# Table of calculated Poisson's ratio, formation energy, bulk modulus and estimated Vickers hardness for crystals of space group Imm2 that contain phosphorus

Calculations with VASP 6.6.1 at the PBEsol level yielded the Poisson's ratio, formation energy, bulk modulus and estimated Vickers hardness reported below for 11 crystals of space group Imm2 that contain phosphorus.

<table>
<tr><th>crystal</th><th>Poisson's ratio</th><th>formation energy (eV/atom)</th><th>bulk modulus (GPa)</th><th>estimated Vickers hardness (GPa)</th></tr>
<tr><td>In3AsPN</td><td>0.325</td><td>0.001</td><td>76.77</td><td>4.6</td></tr>
<tr><td>AlIn2SbP2</td><td>0.289</td><td>-0.180</td><td>62.18</td><td>4.6</td></tr>
<tr><td>Al3In2As3P2</td><td>0.283</td><td>-0.354</td><td>70.37</td><td>5.4</td></tr>
<tr><td>Ga2In3AsP4</td><td>0.276</td><td>-0.248</td><td>70.08</td><td>5.6</td></tr>
<tr><td>GaIn2P3</td><td>0.277</td><td>-0.258</td><td>71.63</td><td>5.7</td></tr>
<tr><td>Al5SbAs2P2</td><td>0.275</td><td>-0.392</td><td>72.99</td><td>5.8</td></tr>
<tr><td>Ga5SbAs2P2</td><td>0.247</td><td>-0.276</td><td>70.42</td><td>6.5</td></tr>
<tr><td>Ga2InP3</td><td>0.260</td><td>-0.325</td><td>77.99</td><td>6.7</td></tr>
<tr><td>Ga3AsP2</td><td>0.240</td><td>-0.370</td><td>79.27</td><td>7.5</td></tr>
<tr><td>B5SbAs2P2</td><td>0.159</td><td>-0.036</td><td>142.46</td><td>19.0</td></tr>
<tr><td>B7As2P3N2</td><td>0.177</td><td>-0.149</td><td>186.16</td><td>23.2</td></tr>
</table>

The highest Poisson's ratio in the table is found for In3AsPN, at 0.325, and the lowest for B5SbAs2P2, at 0.159. Across the table, the Poisson's ratio generally runs opposite to the estimated Vickers hardness: where the estimated Vickers hardness is higher, the Poisson's ratio is usually lower. This trend does not hold for every pair, however. Of GaIn2P3 and Ga2In3AsP4, GaIn2P3 has the higher estimated Vickers hardness (5.7 GPa against 5.6 GPa), yet its Poisson's ratio (0.277) is higher than that of Ga2In3AsP4 (0.276).